Calculations with PBEsol in GPAW 26.7.0 gave the mean nearest-neighbour distance, density and formation energy of 8 crystals of space group R3. The table shows the results. The mean atomic mass is not a calculated result. It follows from the formula.

```
crystal    mean nearest-neighbour distance (Å)  density (g/cm³)  mean atomic mass (u)  formation energy (eV/atom)
Zr3Si3N8                                  1.81             4.79                    34                      −1.200
Si7Ge                                     2.35             3.04                    34                       0.127
Zn2SiSnO6                                 1.88             6.11                    37                      −1.875
VCo3Si3Ge                                 2.31             6.82                    48                      −0.458
Zn2CdO3                                   2.00             6.16                    49                      −1.283
TiRu2BiO6                                 2.01             8.00                    55                      −1.426
Cd2GePbO6                                 2.00             8.27                    60                      −1.214
Os4GeSn3                                  2.56            14.96                   149                       0.354
```

- The smallest mean nearest-neighbour distance belongs to Zr3Si3N8 (1.81 Å). The largest belongs to Os4GeSn3 (2.56 Å).
- There is a trend between the mean nearest-neighbour distance and the formation energy. Crystals with a larger mean nearest-neighbour distance mostly show a higher formation energy.
- TiRu2BiO6 and Zr3Si3N8 break the pattern. The mean nearest-neighbour distance is 2.01 Å for TiRu2BiO6 and 1.81 Å for Zr3Si3N8. The formation energy is −1.426 eV/atom for TiRu2BiO6 and −1.200 eV/atom for Zr3Si3N8, so that of TiRu2BiO6 is lower.